# Computed values of formation energy, density, mean nearest-neighbour distance and density of states near the Fermi level for crystals of four elements

This table holds calculated formation energy, density, mean nearest-neighbour distance and density of states near the Fermi level for 16 crystals of four elements. I ran the calculations in VASP at the PBE level.

```
crystal              formation energy (eV/atom)  density (g/cm³)  mean nearest-neighbour distance (Å)  DOS within 0.2 eV of the Fermi level (states/eV per atom)
La2Pd3IrPb4 (P4mm)                       -0.428            10.89                               2.8799                                                       0.69
NaPb2Se6I (Fm-3m)                         0.259             5.79                               2.8679                                                       0.74
GaCuBiI (P6_3mc)                          0.181             6.19                               2.5994                                                       0.53
ZrTiMo2Si4 (Pmm2)                        -0.338             5.80                               2.5877                                                       0.57
Mn2CuAuAs2 (P-4m2)                        0.023             8.84                               2.5717                                                       0.46
Ga2In3Sb4N (R3m)                          0.068             5.53                               2.5563                                                       0.14
GaCoAgSb (Pmn2_1)                         0.059             8.48                               2.5348                                                       0.57
Hf2CoPd2Si4 (Imm2)                       -0.332             8.05                               2.4418                                                       0.52
Ta4AlInC2 (P-6m2)                        -0.480            12.21                               2.3774                                                       0.40
HfNb2CN2 (P-3m1)                         -1.157             9.90                               2.2144                                                       0.36
Zr2HfTi2N5 (I4/mmm)                      -1.709             7.83                               2.2027                                                       0.41
Ca2TaSbO6 (P4/mmm)                       -2.276             5.55                               2.2014                                                       0.15
SmCuBiO4 (I4mm)                          -1.715             8.26                               2.1655                                                       0.73
LiNb2BiO6 (P4/mmm)                       -2.058             6.34                               2.1643                                                       0.41
BaHfTi2O6 (P4/mmm)                       -2.700             6.95                               2.0875                                                       0.49
Al3BAs2N2 (Pmm2)                         -0.304             3.88                               2.0591                                                       0.09
```

No crystal here has a formation energy above that of NaPb2Se6I (0.259 eV/atom) or below that of BaHfTi2O6 (-2.700 eV/atom). I find that a higher formation energy usually goes with a larger mean nearest-neighbour distance here. The tendency does not hold for Ga2In3Sb4N and La2Pd3IrPb4. The formation energy of Ga2In3Sb4N is higher (0.068 eV/atom against -0.428 eV/atom), but its mean nearest-neighbour distance (2.5563 Å) is smaller than that of La2Pd3IrPb4 (2.8799 Å). The 4 crystals that contain oxygen have a mean formation energy of -2.187 eV/atom, the others one of -0.347 eV/atom.